**Maximum gap near the Fermi level and maximum atomic spin moment for a set of point defects in crystals that contain scandium**

For 6 point defects in crystals that contain scandium, the table gives the maximum gap near the Fermi level and maximum atomic spin moment as calculated with HSE03 in VASP. Before these calculations, the structures were relaxed with PBE.

```
crystal   crystal structure                               defect  max. gap near the Fermi level (eV)  max. spin moment of an atom (μB)
ScAlN2                 P3m1            S-doped, cell of 36 atoms                                3.22                              0.18
ScAl5N6                  R3            S-doped, cell of 24 atoms                                4.36                              0.21
ScAl2N3               P-3m1            C-doped, cell of 36 atoms                                2.49                              0.31
ScTaO4                 Cmmm  Sc-on-Ta antisite, cell of 24 atoms                                3.71                              0.35
Sc2Br3F3                  –    Se-doped, sheet, cell of 32 atoms                                2.10                              0.51
ScAlO3                  R3c         Al vacancy, cell of 39 atoms                                4.66                              0.53
```

The maximum gap near the Fermi level does not follow the maximum atomic spin moment in any evident way in this table. In the table, the Al vacancy in ScAlO3 has the largest maximum atomic spin moment, at 0.53 μB, and S-doped ScAlN2 has the smallest maximum atomic spin moment, at 0.18 μB. Mean maximum atomic spin moment: 0.23 μB for the 3 crystals that contain nitrogen, 0.46 μB for the rest.